**Table of gap between filled and empty levels and maximum atomic spin moment for point defects in crystals that contain germanium**

This table gives calculated values of the gap between filled and empty levels and maximum atomic spin moment for 16 point defects in crystals that contain germanium. The calculations were carried out with HSE06 in VASP 6.6.1. The atomic positions and cell shapes were optimized in advance with another method, PBEsol.

```
crystal    crystal structure                                                    defect  gap between filled and empty levels (eV)  max. spin moment of an atom (μB)
GeO2                  P3_121                                                   16.7% N                                     2.967                               0.6
TiGe3O8                 C2/m                                                   12.5% N                                     2.893                               0.6
Si2GeN4               P2_1/m                                 C-doped, cell of 28 atoms                                     2.133                               0.4
Sc2Ge2O7                C2/m                                Bi-doped, cell of 33 atoms                                     1.750                               0.2
Si5GeN8                   Pm                 N vacancy (site 2 of 8), cell of 27 atoms                                     1.684                               0.2
SiGe5N8                  I-4                Ge vacancy (site 1 of 2), cell of 27 atoms                                     1.468                               0.6
TiGeO3                     –                                             25% Sb, sheet                                     0.996                               0.4
GeAsSe                     –  As-on-Ge antisite (site 1 of 2), sheet, cell of 24 atoms                                     0.583                               0.1
MnGeO3                   R-3                                Bi-doped, cell of 40 atoms                                     0.498                               4.5
GeSn3O8                 Immm                Sn vacancy (site 1 of 2), cell of 23 atoms                                     0.416                               0.6
SiGeO4                  Pmmm                                 B-doped, cell of 36 atoms                                     0.275                               0.2
SiGeN2O                   Cm                                                    25% Al                                     0.212                               0.3
Si4GeSnN8                 Pm                                Al-doped, cell of 28 atoms                                     0.000                               0.3
Ge3N4                  Fd-3m                                 C-doped, cell of 28 atoms                                     0.000                               0.3
GeSnO4                  Cmmm                              Sn vacancy, cell of 23 atoms                                     0.000                               0.5
Ge2SiN4               P2_1/m                Ge vacancy (site 1 of 2), cell of 27 atoms                                     0.000                               0.8
```

The mean gap between filled and empty levels is 0.139 eV among the 3 crystals that contain tin and 1.189 eV among those that do not. For the crystals listed, the gap between filled and empty levels and the maximum atomic spin moment appear to vary independently of each other.